## Crystals that contain rubidium compared by volume per atom, formation energy and band gap

Calculations with PBE in VASP 6.6.1 gave the volume per atom, formation energy and band gap of the 19 crystals that contain rubidium in this table.

| crystal | volume per atom (Å³) | formation energy (eV/atom) | band gap (eV) |
|---|---|---|---|
| Rb6AsP (P-6m2) | 43.6 | -0.21 | 0.000 |
| Rb4InAgH8 (Cmmm) | 23.9 | 0.07 | 0.000 |
| Rb4CuBiBr3 (P-6m2) | 48.9 | -1.04 | 0.000 |
| Rb5Ag3 (P3m1) | 59.5 | 0.09 | 0.000 |
| RbW3 (Fm-3m) | 18.4 | 2.07 | 0.000 |
| RbC8 (Fddd) | 13.7 | -0.15 | 0.000 |
| RbCdHg3As3 (Pmm2) | 27.5 | -0.04 | 0.000 |
| RbCuTe (P4/nmm) | 30.3 | -0.49 | 0.579 |
| RbKNiO2 (Cmcm) | 22.3 | -1.16 | 0.979 |
| CsRbSn2Cl6 (P4/mmm) | 35.5 | -1.45 | 1.010 |
| RbNiCl3 (P6_3/mmc) | 26.1 | -1.22 | 1.133 |
| CsRbCa2Y2Te6 (C2/m) | 41.5 | -1.33 | 1.411 |
| Rb4SnO4 (P-1) | 23.7 | -1.48 | 2.152 |
| CsRbH2 (R-3m) | 30.4 | -0.16 | 2.512 |
| RbLaO2 (R-3m) | 20.2 | -2.63 | 3.531 |
| Rb2Al2Sb2O7 (P-3m1) | 19.0 | -2.16 | 3.604 |
| CsRb3PbCl6 (R-3c) | 36.6 | -1.78 | 4.197 |
| RbNa3F4 (Imma) | 16.8 | -2.57 | 4.763 |
| Cs2RbLaCl6 (Fm-3m) | 41.5 | -2.19 | 4.867 |

At 2.07 eV/atom, the formation energy of RbW3 is the highest. At -2.63 eV/atom, that of RbLaO2 is the lowest. Crystals with a larger band gap mostly have a lower formation energy.

An exception: CsRbH2 has a larger band gap than RbKNiO2 (2.512 eV against 0.979 eV), and still its formation energy of -0.16 eV/atom is higher than that of RbKNiO2, -1.16 eV/atom. The 4 crystals that contain oxygen have a mean formation energy of -1.86 eV/atom, the others one of -0.69 eV/atom.

PBE usually gives band gaps smaller than the measured values. Whether all these crystals can be made is not shown by such calculations, and some of them exist only on paper.